Table of minimum direct gap and effective hole mass for crystals that contain titanium

The minimum direct gap and effective hole mass below were calculated for 6 crystals that contain titanium with LDA+U, using VASP 6.6.1. The structures were relaxed beforehand with PBEsol, a different method. Calculations of this kind do not show whether all of these crystals can be made, and some exist only on paper.

<table>
<tr><th>crystal</th><th>structure</th><th>minimum direct gap (eV)</th><th>hole mass (mₑ)</th></tr>
<tr><td>SrHfTiPbO6</td><td>Pmm2</td><td>3.1</td><td>0.55</td></tr>
<tr><td>SrHfTiSnO6</td><td>Pmm2</td><td>2.9</td><td>0.55</td></tr>
<tr><td>ZrTiSn2O6</td><td>P4/mmm</td><td>1.5</td><td>0.35</td></tr>
<tr><td>ZrTiPb2O6</td><td>Cm</td><td>2.8</td><td>0.53</td></tr>
<tr><td>TiTeO4</td><td>Cmmm</td><td>1.2</td><td>2.05</td></tr>
<tr><td>ZrTiPb2O6</td><td>P4/mmm</td><td>2.2</td><td>0.43</td></tr>
</table>

There is no clear link between minimum direct gap and effective hole mass here.